For 10 crystals of four elements, the density and mean nearest-neighbour distance were calculated with r2SCAN using VASP 6.6.1, and the results are given below. The mean atomic mass in the table is not a calculated result but follows directly from the formula.

```json
[
  {"crystal": "Si4GeSnC6 (Cm)", "mean atomic mass (u)": 31.3, "density (g/cm³)": 4.529, "mean nearest-neighbour distance (Å)": 1.905},
  {"crystal": "AlIn2BN4 (Cm)", "mean atomic mass (u)": 40.4, "density (g/cm³)": 5.822, "mean nearest-neighbour distance (Å)": 1.794},
  {"crystal": "TiNb3C2N2 (P3m1)", "mean atomic mass (u)": 47.3, "density (g/cm³)": 7.155, "mean nearest-neighbour distance (Å)": 2.211},
  {"crystal": "KLaSn2O6 (Fm-3m)", "mean atomic mass (u)": 51.1, "density (g/cm³)": 6.362, "mean nearest-neighbour distance (Å)": 2.196},
  {"crystal": "Si3Ge2PbC2 (Pm)", "mean atomic mass (u)": 57.6, "density (g/cm³)": 5.564, "mean nearest-neighbour distance (Å)": 2.049},
  {"crystal": "MgZnIN (R3m)", "mean atomic mass (u)": 57.6, "density (g/cm³)": 5.600, "mean nearest-neighbour distance (Å)": 2.391},
  {"crystal": "WMoS3O (P1)", "mean atomic mass (u)": 65.3, "density (g/cm³)": 6.777, "mean nearest-neighbour distance (Å)": 2.202},
  {"crystal": "Na2PbPBr (Cmmm)", "mean atomic mass (u)": 72.8, "density (g/cm³)": 4.206, "mean nearest-neighbour distance (Å)": 2.818},
  {"crystal": "AlIn4As3P2 (R3m)", "mean atomic mass (u)": 77.3, "density (g/cm³)": 4.899, "mean nearest-neighbour distance (Å)": 2.538},
  {"crystal": "TaCo3Ru3Mo (P4mm)", "mean atomic mass (u)": 94.6, "density (g/cm³)": 12.128, "mean nearest-neighbour distance (Å)": 2.585}
]
```

Comparing the density with the mean atomic mass across the table reveals no clear pattern. TaCo3Ru3Mo has the highest density in the table, 12.128 g/cm³, and Na2PbPBr has the lowest, 4.206 g/cm³.